**Change in volume per atom and distance to the site's neighbours in point defects in crystals that contain boron**

Here we compare change in volume per atom and distance to the site's neighbours for 15 point defects in crystals that contain boron. The values come from calculations with MACE-MPA-0, run in MACE.

```
crystal   crystal structure                      defect  change in volume (%)  mean distance to neighbours (Å)
Ta3B4                  Immm   N-doped, cell of 35 atoms                  0.43                             2.09
AlBO3                  R-3c  Ge-doped, cell of 40 atoms                  1.17                             1.77
SrHfB2C2              P-3m1   O-doped, cell of 24 atoms                  7.55                             1.93
Ga5BAs6                Pmm2  Se-doped, cell of 24 atoms                  0.13                             2.57
CoNiB2                 Amm2                      25% Au                  6.85                             2.33
YSc3B8               P6/mmm   S-doped, cell of 24 atoms                  3.47                             1.99
BaGeB2O6                R-3                      25% Al                  4.73                             1.78
BN                 wurtzite   C-doped, cell of 48 atoms                  1.66                             1.56
GaBSb2                  R3m                    12.5% Ge                 -3.54                             2.35
MgAlB4                 Immm  Hg-doped, cell of 24 atoms                  4.74                             2.56
LaB6                  Pm-3m  Zr-doped, cell of 28 atoms                 -0.78                             3.13
AlBSb2                  R3m  Zn-doped, cell of 28 atoms                  3.59                             2.68
InB3P4                P-4m2                      25% Se                  8.15                             2.16
LiB2C4                 Cmmm   N-doped, cell of 28 atoms                 -1.56                             1.48
Co2B                 I4/mcm  Cl-doped, cell of 24 atoms                  5.86                             2.31
```

Compare distance to the site's neighbours with change in volume per atom. No clear pattern emerges in this table.